### Band gap and surface energy calculated for films that contain magnesium

For this part of the report, 12 films that contain magnesium were calculated with PBE in the unnamed code, and their band gap and surface energy are given in the table.

```
crystal           crystal structure    film  band gap (eV)  surface energy (J/m²)
MgTiO3(11-20)                   R-3  10.2 Å            2.9                    1.2
MgZnO2(11-20)                  P3m1   4.9 Å            2.2                    1.1
MgCdTe2(11-20)                  R3m  11.6 Å            1.7                    0.3
MgGeP2(010)                  Pna2_1  16.3 Å            1.4                    0.6
Mg2ZnO3(001)                   Immm   9.1 Å            1.3                    2.0
Mg3Zn2O5(001)                  Immm  22.7 Å            1.3                    1.5
MgZnCdO3(11-20)                P3m1   4.7 Å            1.1                    1.2
MgZn2CdO4(010)                 Amm2   4.0 Å            0.0                    2.4
MgHgS2(110)                  P4/mmm  10.9 Å            0.0                    0.2
Mg2Sn2As3(11-20)                R3m   4.1 Å            0.0                    0.3
MgAlAu2(10-10)             P6_3/mmc  11.5 Å            0.0                    1.3
MgCuO3(0001)                    R-3  18.2 Å            0.0                    0.7
```

The highest surface energy in the table was found for MgZn2CdO4(010), at 2.4 J/m², while the lowest surface energy was that of MgHgS2(110), at 0.2 J/m². The surface energy and the band gap did not appear to be related in any clear way.